None of the numbers in this table were measured. They are the density and volume per atom of 10 crystals that contain tungsten, computed with PBE in the unnamed plane-wave code. Unlike the other columns, the mean atomic mass requires no calculation of the crystal. The formula alone fixes it.

| crystal | mean atomic mass (u) | density (g/cm³) | volume per atom (Å³) |
|---|---|---|---|
| W2C3 (Cmmm) | 81 | 12.54 | 10.69 |
| W3N4 (Pm-3m) | 87 | 13.47 | 10.70 |
| WSe4 (R-3m) | 100 | 6.03 | 27.54 |
| WSe4 (Pm-3m) | 100 | 7.04 | 23.59 |
| Zr2WGe2 (P6/mmm) | 102 | 7.26 | 23.39 |
| NaW (P6/mmm) | 103 | 8.80 | 19.51 |
| W3SiGe (P4/mmm) | 130 | 12.73 | 17.02 |
| WI6 (Fm-3m) | 135 | 4.05 | 55.30 |
| W2Se (P4/mmm) | 149 | 11.28 | 21.93 |
| WTe (CsCl type) | 156 | 13.93 | 18.56 |

- On the whole, the volume per atom and the density move in opposite directions: where the volume per atom is larger, the density is usually lower.
- One exception is WTe. Its volume per atom of 18.56 Å³ is larger than the 10.69 Å³ of W2C3, but its density, at 13.93 g/cm³, is higher than that of W2C3, at 12.54 g/cm³.
- The atoms of WTe occupy more space than those of W2C3, yet WTe is still the denser crystal. This is because its atoms are heavier on average: 156 u for WTe against 81 u for W2C3.
- The largest volume per atom belongs to WI6 (55.30 Å³), while W2C3 has the smallest (10.69 Å³).